# Crystals of space group I4/mmm that contain arsenic: calculated longitudinal speed of sound and lattice parameter a

We report the longitudinal speed of sound and lattice parameter a of 7 crystals of space group I4/mmm that contain arsenic, calculated at the PET-OMat-S level with UPET 0.3.1.

```
crystal,longitudinal speed of sound (km/s),a (Å)
SrMnBiAs,2.60,4.3852
Rb5Cd2As3,2.77,5.2561
K5Cd2As3,3.30,5.0983
CaMnBiAs,3.41,4.3590
Na5Cd2As3,3.76,4.7479
Cd2Pt10AsP,3.92,5.6772
ZrPd7As2,4.42,4.0711
```

The longitudinal speed of sound does not follow the lattice parameter a in any obvious way here. The series Na5Cd2As3 3.76 km/s, K5Cd2As3 3.30 km/s, Rb5Cd2As3 2.77 km/s shows a longitudinal speed of sound that decreases at every step down the group. Some of the crystals considered here exist only on paper, and calculations like these cannot show whether all of them can be made.